For 15 crystals of four elements, the minimum optical phonon frequency, maximum zone-centre phonon frequency without LO shift and mean nearest-neighbour distance were calculated with SevenNet-0 using SevenNet. The results are collected in the following table. The mean atomic mass requires no calculation of the crystal, as it is fixed by the chemical formula.

| crystal | structure | min. optical phonon at Γ (cm⁻¹) | mean atomic mass (u) | max. phonon at Γ, no LO shift (cm⁻¹) | mean nearest-neighbour distance (Å) |
|---|---|---|---|---|---|
| GaInTeS | Fmmm | −75.4 | 86.05 | 297 | 2.801 |
| Ge3Bi2Te3Se3 | C2/m | −123.7 | 114.14 | 183 | 2.800 |
| LiIn3Co6Sb3 | P-6m2 | −33.1 | 82.33 | 368 | 2.598 |
| AlGa3SbAs3 | Pm | 57.8 | 72.83 | 307 | 2.507 |
| SrCaCd2O4 | P4/mmm | −160.7 | 52.06 | 543 | 2.304 |
| LaZrNO2 | Pmma | −226.9 | 55.23 | 847 | 2.163 |
| YScGa2N4 | Cm | −110.9 | 41.17 | 653 | 2.147 |
| NbCr2CN2 | P3m1 | 10.5 | 39.49 | 711 | 2.091 |
| LuTaN2F2 | P-4m2 | −101.6 | 70.32 | 605 | 2.067 |
| HfTiCd2O6 | I4/m | −177.9 | 54.72 | 805 | 2.064 |
| KScTi2O6 | Amm2 | −95.0 | 27.58 | 744 | 1.976 |
| TaVRu2O8 | Cmm2 | 96.1 | 46.84 | 660 | 1.972 |
| Al2Cd3SiO8 | Cm | −260.8 | 39.09 | 764 | 1.925 |
| ScAlCu2O4 | P-3m1 | 58.6 | 32.88 | 733 | 1.899 |
| ZrSiSn2O8 | P3m1 | −135.4 | 40.39 | 1069 | 1.804 |

As a rule, the crystals whose mean atomic mass is higher are also those whose mean nearest-neighbour distance is larger. The tendency is not without exceptions. The tendency does not hold for ZrSiSn2O8 and KScTi2O6: with 40.39 u the mean atomic mass of ZrSiSn2O8 is higher than the 27.58 u of KScTi2O6, while the mean nearest-neighbour distance of ZrSiSn2O8, 1.804 Å, is smaller than that of KScTi2O6, 1.976 Å. The mean nearest-neighbour distance ranges from 1.804 Å for ZrSiSn2O8 to 2.801 Å for GaInTeS. Negative entries in the phonon frequency table represent imaginary frequencies. Their presence means the structure is not stable in the form considered.